The following 12 point defects in crystals that contain magnesium were calculated with PET-OMat-S in UPET, and the table gives their change in volume per atom and distance to the site's neighbours.

```
crystal    crystal structure                                                                defect  change in volume (%)  mean distance to neighbours (Å)
Mg5ZnSe6                Cmmm                                                              8.33% Br                  1.44                           2.8952
MgIn4CdS8              F-43m                                                              12.5% Zn                 -1.17                           2.5703
Mg2PN3                Cmc2_1                                            In-doped, cell of 48 atoms                  1.10                           2.1822
MgAl2O4                 Cmcm                                            Ga-doped, cell of 70 atoms                  0.58                           2.0066
BaMgSe2                 R-3m                                            Bi-doped, cell of 28 atoms                  2.67                           3.0355
MgZn4CdO6                 Cm                                            Ga-doped, cell of 24 atoms                  1.12                           1.9329
MgZnO2                  P3m1  Ag-doped, +0.8% biaxial strain in the (0001) plane, cell of 36 atoms                  1.20                           2.2639
Mg3ZnSe4                Cmmm                                            Sb-doped, cell of 32 atoms                  2.06                           2.8371
Mg2ZnCdO4               P4mm                                            Ga-doped, cell of 32 atoms                  3.40                           2.0267
Mg4AlSb                 R-3m                                            Pb-doped, cell of 24 atoms                  1.86                           3.1930
MgSe             zinc blende                                                               3.7% Al                 -0.55                           2.4530
MgSiN2                   R3m                                                                 25% C                  2.32                           1.7773
```

- Pb-doped Mg4AlSb has the largest distance to the site's neighbours in this set (3.1930 Å). The smallest value is that of MgSiN2 with 25% C (1.7773 Å).
- No clear relation between the distance to the site's neighbours and the change in volume per atom is apparent in this table.
- The distance to the site's neighbours of Ga-doped MgAl2O4 (2.0066 Å) is close to that of Ga-doped Mg2ZnCdO4 (2.0267 Å), while their changes in volume per atom differ markedly: 0.58 % against 3.40 %.